**Tabulated Poisson's ratio and elastic constant C33 for crystals of three elements**

In the table that follows, 14 crystals of three elements are listed together with their Poisson's ratio and elastic constant C33, as calculated with PBEsol in VASP.

\begin{tabular}{lrrr}
\hline
crystal & structure & Poisson's ratio & C33 (GPa) \\
\hline
MgTiN2 & I-42d & 0.32 & 184.39 \\
GaAlP2 & P-4m2 & 0.26 & 131.19 \\
Si2GeSn & P-4m2 & 0.23 & 115.31 \\
CaSe3C & R-3c & 0.37 & 29.53 \\
LuPO4 & I4\_1/amd & 0.30 & 381.83 \\
Ga4AsP3 & P-4m2 & 0.24 & 128.58 \\
Hf2InN & P6\_3/mmc & 0.25 & 258.13 \\
HfTiGe & P4/nmm & 0.34 & 278.30 \\
AlAgS2 & R-3m & 0.37 & 290.04 \\
CaPbSe2 & R-3m & 0.26 & 83.53 \\
Zr2TiN3 & I4/mmm & 0.24 & 549.52 \\
SrGa2Au3 & P6/mmm & 0.35 & 165.44 \\
Ge2SeS & R-3m & 0.20 & 113.19 \\
Zn3CdO4 & I-42m & 0.39 & 149.34 \\
\hline
\end{tabular}

The highest Poisson's ratio in the table is found for Zn3CdO4 (0.39), and the lowest Poisson's ratio for Ge2SeS (0.20). The values of the elastic constant C33 are scattered without apparent order when they are set against the Poisson's ratio.